**Calculated volume per atom and density for crystals that contain germanium**

For 6 crystals that contain germanium, the volume per atom and density were calculated with PBEsol+D3, using GPAW, and are collected in the following table. The mean atomic mass is listed for reference. It follows from the formula and is not a result of the calculations.

| crystal | structure | volume per atom (Å³) | density (g/cm³) | mean atomic mass (u) |
|---|---|---|---|---|
| MgAl2Ge2 | P-3m1 | 19.43 | 3.821 | 45 |
| Cu3Ge | P-6m2 | 12.38 | 8.828 | 66 |
| Fe2Ge | P6/mmm | 12.04 | 8.474 | 61 |
| Fe3Ge | Cu3Au type | 11.35 | 8.784 | 60 |
| Fe3Ge | Fm-3m | 11.06 | 9.015 | 60 |
| Ni3Ge | Cu3Au type | 10.74 | 9.613 | 62 |

The volume per atom is largest for MgAl2Ge2 (19.43 Å³) and smallest for Ni3Ge (10.74 Å³). A tendency can be seen for the volume per atom to be smaller where the density is higher. An exception is seen with Cu3Ge and Fe2Ge: Cu3Ge has the higher density (8.828 g/cm³ against 8.474 g/cm³), yet its volume per atom (12.38 Å³) is larger than that of Fe2Ge (12.04 Å³). The higher density of Cu3Ge compared with Fe2Ge is explained by the mean atomic mass, which is 66 u for Cu3Ge and 61 u for Fe2Ge. Since density is mean atomic mass over volume per atom, this more than makes up for the larger volume per atom of Cu3Ge.